# Density and transverse speed of sound of crystals of three elements

Here are density and transverse speed of sound of 19 crystals of three elements. Every number comes from an r2SCAN calculation in VASP.

\begin{tabular}{lrr}
\hline
crystal & density (g/cm³) & transverse speed of sound (km/s) \\
\hline
TiSiO4 (Cmmm) & 4.3 & 6.151 \\
Al3P2N (I-4m2) & 2.6 & 4.911 \\
Hf2SiN4 (spinel) & 9.1 & 4.213 \\
SiGeO4 (F-43m) & 2.4 & 4.205 \\
SrCaO2 (P-3m1) & 4.3 & 3.999 \\
ZrHfN2 (P4/mmm) & 10.5 & 3.946 \\
Ta4C3N (Pm-3m) & 14.6 & 3.867 \\
Ca5Se4S (Immm) & 3.6 & 3.237 \\
Ga4SbN3 (P6\_3mc) & 6.1 & 2.923 \\
CdCoO2 (P4/mmm) & 7.3 & 2.903 \\
LuNiSb (half-Heusler) & 9.7 & 2.658 \\
GaIn2As3 (P3m1) & 5.5 & 2.405 \\
Ca3SiSe (Imma) & 2.4 & 2.373 \\
ScTlSe2 (R-3m) & 6.4 & 2.091 \\
Pb6SeS5 (P-3m1) & 7.6 & 2.048 \\
Al6Sb5As (P-62m) & 5.2 & 2.036 \\
Pt4Se3S (Pm-3m) & 12.4 & 1.775 \\
Cd2TeS (P3m1) & 5.3 & 1.682 \\
CdHg4Te5 (Imm2) & 7.3 & 1.376 \\
\hline
\end{tabular}

Sorted by density, the transverse speed of sound values are scattered without a clear pattern. Splitting the table, the 4 crystals that contain oxygen average 4.314 km/s in transverse speed of sound, against 2.769 km/s for all others.